**Calculated density and volume per atom of crystals that contain silicon**

Below are 19 crystals that contain silicon. The density and volume per atom in the table come from vdW-DF-C09 calculations run in SIESTA. The calculations do not produce the mean atomic mass. It is taken from the formula.

<table>
<tr><th>crystal</th><th>structure</th><th>density (g/cm³)</th><th>volume per atom (Å³)</th><th>mean atomic mass (u)</th></tr>
<tr><td>Fe5Si3</td><td>P6_3/mcm</td><td>6.79</td><td>11.11</td><td>45</td></tr>
<tr><td>SiGe5N8</td><td>Pm</td><td>4.85</td><td>12.31</td><td>36</td></tr>
<tr><td>SiSe2</td><td>CdI2 type</td><td>4.82</td><td>21.35</td><td>62</td></tr>
<tr><td>SiTe2</td><td>CdI2 type</td><td>5.67</td><td>27.68</td><td>94</td></tr>
<tr><td>Si3N4</td><td>I-43d</td><td>3.41</td><td>9.77</td><td>20</td></tr>
<tr><td>HfWSi</td><td>Ima2</td><td>13.38</td><td>16.15</td><td>130</td></tr>
<tr><td>CdSiN2</td><td>R3m</td><td>5.68</td><td>12.31</td><td>42</td></tr>
<tr><td>Si3N4</td><td>Fd-3m</td><td>3.94</td><td>8.45</td><td>20</td></tr>
<tr><td>Si4GeC5</td><td>I-4m2</td><td>3.74</td><td>10.87</td><td>25</td></tr>
<tr><td>BaZrAl4Si4</td><td>P2/m</td><td>3.59</td><td>20.76</td><td>45</td></tr>
<tr><td>ZnSiN2</td><td>R3m</td><td>4.77</td><td>10.56</td><td>30</td></tr>
<tr><td>Si3C</td><td>P3m1</td><td>2.69</td><td>14.84</td><td>24</td></tr>
<tr><td>InSi2SbO8</td><td>I-4m2</td><td>5.26</td><td>11.07</td><td>35</td></tr>
<tr><td>SiGe</td><td>zinc blende</td><td>3.82</td><td>21.88</td><td>50</td></tr>
<tr><td>SiS2</td><td>CdI2 type</td><td>2.87</td><td>17.81</td><td>31</td></tr>
<tr><td>Si2Ge3SnN8</td><td>Pm</td><td>4.79</td><td>12.51</td><td>36</td></tr>
<tr><td>TiSi3O8</td><td>C2/m</td><td>4.21</td><td>8.55</td><td>22</td></tr>
<tr><td>Si3CO8</td><td>C2/m</td><td>4.04</td><td>7.67</td><td>19</td></tr>
<tr><td>RuSi</td><td>CsCl type</td><td>8.59</td><td>12.49</td><td>65</td></tr>
</table>

There is a tendency for the volume per atom to be larger where the mean atomic mass is higher. Compare Fe5Si3 with SiS2: at 45 u against 31 u, the mean atomic mass of Fe5Si3 is higher, while its volume per atom of 11.11 Å³ is smaller than the 17.81 Å³ of SiS2. The comparison of HfWSi with SiGe likewise goes against the trend. The mean atomic mass of HfWSi is higher (130 u vs. 50 u), yet the volume per atom of HfWSi is smaller (16.15 Å³ vs. 21.88 Å³).

Calculations of this kind do not show whether all of these crystals can be made, and some of them exist only on paper.